**Elastic constant C44, density of states near the Fermi level, band gap and volume per atom for a set of crystals of three elements**

Listed here are 12 crystals of three elements together with their elastic constant C44, density of states near the Fermi level, band gap and volume per atom, each obtained from an r2SCAN calculation in GPAW.

```
crystal,structure,C44 (GPa),DOS within 0.2 eV of the Fermi level (states/eV per atom),band gap (eV),volume per atom (Å³)
CoRu2W,P4/mmm,225,0.79,0.00,13.273
TaNbSi2,P4/mmm,40,0.59,0.00,16.948
MnNi2Sb,Heusler,78,0.50,0.00,13.719
Mg2MnIn,Heusler,42,0.49,0.00,20.248
HfTaSi2,P4/mmm,37,0.48,0.00,17.954
LaAl3Pd2,P6/mmm,59,0.44,0.00,18.636
MnPd2Sb,Heusler,51,0.33,0.00,16.814
Li2CdSi,Heusler,53,0.32,0.00,15.770
Li2CdGe,Heusler,47,0.32,0.00,16.355
Li2AgPb,F-43m,39,0.26,0.00,18.761
MnAu2Sn,Heusler,25,0.25,0.00,18.755
LiGa2Ni,Heusler,95,0.23,0.00,12.498
```

At 225 GPa, the elastic constant C44 of CoRu2W is the highest listed here. The lowest value, 25 GPa, is that of MnAu2Sn. The volume per atom and the elastic constant C44 tend to move in opposite directions: a larger volume per atom usually comes with a lower elastic constant C44. Not every pair follows the pattern. For Mg2MnIn and HfTaSi2, the volumes per atom are 20.248 Å³ and 17.954 Å³, so Mg2MnIn has the larger volume per atom, yet the elastic constants C44 are 42 GPa and 37 GPa, and the elastic constant C44 of Mg2MnIn is the higher one.